**Table of crystals that contain molybdenum with their computed minimum direct gaps**

What you see in the table are the minimum direct gaps of 6 crystals that contain molybdenum, calculated with optB88-vdW using Quantum ESPRESSO. The geometry of each crystal comes from an earlier relaxation with PBE+D3(BJ). The mean atomic mass is just the formula's atomic masses averaged, so it is not an output of the calculations.

| crystal | minimum direct gap (eV) | mean atomic mass (u) |
|---|---|---|
| MoS2 (P6_3/mmc) | 1.705 | 53.4 |
| MoTeS (P6_3mc) | 1.299 | 85.2 |
| WMoSe2S2 (Cm) | 1.421 | 83.6 |
| MoSe2 (P6_3/mmc) | 1.461 | 84.6 |
| WMo3S8 (Imm2) | 1.506 | 60.7 |
| WMoSe2S2 (P3m1) | 1.453 | 83.6 |

The minimum direct gap is largest for MoS2 (1.705 eV) and smallest for MoTeS (1.299 eV). As a rough pattern, crystals with a larger minimum direct gap tend to have a lower mean atomic mass, though not every pair follows it. One pair that breaks the pattern is MoSe2 and WMoSe2S2 (Cm). The minimum direct gap of MoSe2 is 1.461 eV and that of WMoSe2S2 (Cm) is 1.421 eV, yet the mean atomic mass of MoSe2, 84.6 u, is higher than the 83.6 u of WMoSe2S2 (Cm).